**Mean nearest-neighbour distance and formation energy of crystals of four elements**

Let us work through a set of 11 crystals of four elements. Their mean nearest-neighbour distance and formation energy were calculated with VASP 6.6.1 at the PBEsol level and are listed below. Unlike the other columns, the mean atomic mass was not calculated with the method above but worked out from the formula.

```
crystal,mean nearest-neighbour distance (Å),mean atomic mass (u),formation energy (eV/atom)
NaYAu5Ir5 (Cmm2),2.667,171.49,0.04
ScTaCdAs (Pmmn),2.604,103.31,-0.19
ScNbSi2Te8 (Cm),2.681,101.24,-0.37
Lu3Mn3Ga2Si (P-6),2.647,95.25,-0.37
Ti2TaPdSi4 (Pmmm),2.555,61.93,-0.47
Ta2Nb2CrN5 (P-6m2),2.170,66.97,-1.16
SiGePb2O8 (P-4m2),1.727,53.59,-1.24
Ga4CdCuO8 (F-43m),2.002,41.63,-1.61
CaMoPb2O6 (Fm-3m),2.140,64.64,-1.89
HfSnPb2O6 (R3m),2.112,80.76,-2.13
NaHf2BiO6 (P4mm),2.100,68.49,-2.73
```

- The largest mean nearest-neighbour distance in the table belongs to ScNbSi2Te8 (2.681 Å). The smallest belongs to SiGePb2O8 (1.727 Å).
- Now compare mean nearest-neighbour distance with formation energy. On the whole, the crystals with a larger mean nearest-neighbour distance are also the ones whose formation energy is higher.
- Compare HfSnPb2O6 and SiGePb2O8. HfSnPb2O6 has the larger mean nearest-neighbour distance, 2.112 Å against 1.727 Å. But its formation energy, -2.13 eV/atom, is lower than the -1.24 eV/atom of SiGePb2O8.